The values below are calculated, not measured. They give the mean nearest-neighbour distance and density of 8 crystals that contain tin, from SevenNet-0 runs in SevenNet. The mean atomic mass comes from the formula alone, not from the calculations.

```
crystal                mean atomic mass (u)  mean nearest-neighbour distance (Å)  density (g/cm³)
Si2GeSnO8 (Immm)                         31                               1.8441            5.427
ZrTi2SnO8 (Pmm2)                         36                               1.9839            5.427
TiSnO4 (P2_12_12_1)                      38                               1.9625            5.243
SiSn3O8 (Pmmm)                           43                               1.9671            6.184
Sn2AsP (P4/mmm)                          86                               2.8430            6.167
Sn6Te5Se (C2/m)                         119                               3.1127            6.174
HfPdSn (half-Heusler)                   135                               2.8425            9.477
LaAuSn (P6_3mc)                         152                               2.9635            9.381
```

The mean atomic mass and the density tend to rise together. A higher mean atomic mass usually comes with a higher density. Among the departures from this tendency is TiSnO4. Its mean atomic mass of 38 u exceeds the 31 u of Si2GeSnO8, whereas its density (5.243 g/cm³) is lower than the 5.427 g/cm³ found for Si2GeSnO8. Why is TiSnO4 less dense than Si2GeSnO8 when its atoms are heavier? Each atom takes up more room, 12.2 Å³ against 9.6 Å³. Density is mean atomic mass over volume per atom. The larger volume wins.